### Computed mean nearest-neighbour distance, minimum direct gap and formation energy of crystals of space group P4/mmm

For 7 crystals of space group P4/mmm I computed mean nearest-neighbour distance, minimum direct gap and formation energy at the r2SCAN level in VASP 6.6.1. The table gives the values.

| crystal | mean nearest-neighbour distance (Å) | minimum direct gap (eV) | formation energy (eV/atom) |
|---|---|---|---|
| SrMgO2 | 2.4018 | 2.62 | -2.612 |
| CaGeSn2O6 | 2.1737 | 2.87 | -1.731 |
| BaSr2Sn3O9 | 2.2072 | 2.67 | -2.487 |
| Ba4Sn5PbO15 | 2.2294 | 2.22 | -2.316 |
| Cu2ClF | 2.2387 | 1.39 | -0.703 |
| KHf2BiS6 | 2.6474 | 0.66 | -1.200 |
| K2NiCl4 | 2.4840 | 0.95 | -1.617 |

The mean nearest-neighbour distance and the minimum direct gap tend to move in opposite directions: a larger mean nearest-neighbour distance usually comes with a smaller minimum direct gap. This does not hold for SrMgO2 and Ba4Sn5PbO15. Although SrMgO2 has the larger mean nearest-neighbour distance (2.4018 Å against 2.2294 Å), its minimum direct gap of 2.62 eV is larger than that of Ba4Sn5PbO15, 2.22 eV.